Results for films that contain palladium: density of states near the Fermi level and work function

This table gives calculated values of the density of states near the Fermi level and work function for 14 films that contain palladium. The calculations used PBE and were carried out in VASP.

```
crystal             crystal structure                     film  DOS within 0.2 eV of the Fermi level (states/eV per atom)  work function (eV)
Cd2Ag15Pd3(100)                     –  10 Å, Cd at the surface                                                       0.35               4.152
TiPd(100)                        Pmma                   11.5 Å                                                       1.46               4.139
Co6Pd(100)                       C2/m                    4.2 Å                                                       1.07               4.605
NiPdRe6(0001)                       –   9 Å, Pd at the surface                                                       0.56               5.303
Hf3CoPd2Ge3(010)                 Amm2                   11.8 Å                                                       0.52               3.670
Au3PdSn2(10-10)                     –  12 Å, Pd at the surface                                                       0.44               4.618
AuPd(11-20)                      R-3m                    7.2 Å                                                       0.77               4.903
PdSe2(010)                       Pa-3                    6.3 Å                                                       0.25               5.113
LiAuPd(001)                         –  12 Å, Li at the surface                                                       0.33               2.710
Zn2NiPd(110)                     Pmmm                    4.3 Å                                                       0.46               4.493
LaPd3(111)                 Cu3Au type                   12.2 Å                                                       0.34               3.632
CuAuPd(001)                         –  12 Å, Cu at the surface                                                       0.40               4.416
Ni2Pd2Si2GeSn(010)                  –  12 Å, Sn at the surface                                                       0.49               4.377
Ba2PdO3(100)                     Immm                    5.8 Å                                                       0.53               2.944
```

Among the crystals in the table, NiPdRe6(0001) has the largest work function, at 5.303 eV, and LiAuPd(001) has the smallest work function, at 2.710 eV. Within this table, the density of states near the Fermi level and the work function show no clear relation to each other.